**Surface energy and mean nearest-neighbour distance of films that contain aluminium**

The table below lists the surface energy and mean nearest-neighbour distance of 20 films that contain aluminium, calculated with MACE-MPA-0+D3(BJ) in MACE.

```
crystal             crystal structure    film  surface energy (J/m²)  mean nearest-neighbour distance (Å)
ScAlN2(110)                    P4/mmm  12.9 Å                  1.524                               2.0873
AlGaInAs3(11-20)                 P3m1   4.2 Å                  0.691                               2.4668
Al2O3(0001)                      R-3c   6.5 Å                  1.929                               1.7829
AlIn2Cu3O6(100)                  C2/m  14.3 Å                  1.923                               1.8906
Al3InSb3As(11-20)                 R3m  17.3 Å                  0.886                               2.5761
Al5As3P2(11-20)                   R3m   7.9 Å                  0.937                               2.3758
Al2PN(11-20)                     P3m1   8.6 Å                  0.928                               1.9753
Al4GeO8(001)                     C2/m  15.1 Å                  1.640                               1.7940
AlInAs2(11-20)                   P3m1   8.3 Å                  0.656                               2.4971
AlAs(11-20)                  wurtzite   8.0 Å                  0.819                               2.4314
GaAlN2(11-20)                    P3m1   6.3 Å                  2.199                               1.8533
GaAlAs2(010)                       Cm  11.9 Å                  0.799                               2.4403
NbAlFe2(110)                  Heusler   8.4 Å                  2.680                               2.4999
YScAl2N4(11-20)                  R-3m   6.2 Å                  2.168                               1.9378
AlSb(110)                 zinc blende   4.4 Å                  0.659                               2.6449
Al2Ga2SiO8(001)                  C2/m  14.9 Å                  1.706                               1.7914
TaAlN2O(010)                       Cc   9.2 Å                  1.611                               1.8062
Al2CO(11-20)                    P-6m2   6.9 Å                  1.643                               1.9273
AlGa4P5(100)                    I-4m2   7.8 Å                  1.006                               2.3320
Al2Ga2InSb5(11-20)                R3m   4.5 Å                  0.583                               2.6563
```

The surface energy ranges from 0.583 J/m² for Al2Ga2InSb5(11-20) up to 2.680 J/m² for NbAlFe2(110). In general, where the surface energy is higher, the mean nearest-neighbour distance is smaller, with some exceptions. NbAlFe2(110) and Al2PN(11-20) go against this: NbAlFe2(110) has a surface energy of 2.680 J/m² and Al2PN(11-20) one of 0.928 J/m², but the mean nearest-neighbour distance is 2.4999 Å for NbAlFe2(110) and 1.9753 Å for Al2PN(11-20), so that of NbAlFe2(110) is larger. The same break in the trend shows up for YScAl2N4(11-20) and Al4GeO8(001). Although YScAl2N4(11-20) has the higher surface energy of the two (2.168 J/m² versus 1.640 J/m²), its mean nearest-neighbour distance (1.9378 Å) is larger than that of Al4GeO8(001) (1.7940 Å). On average, the surface energy comes to 0.798 J/m² for the 6 crystals that contain arsenic and to 1.586 J/m² for the remaining ones.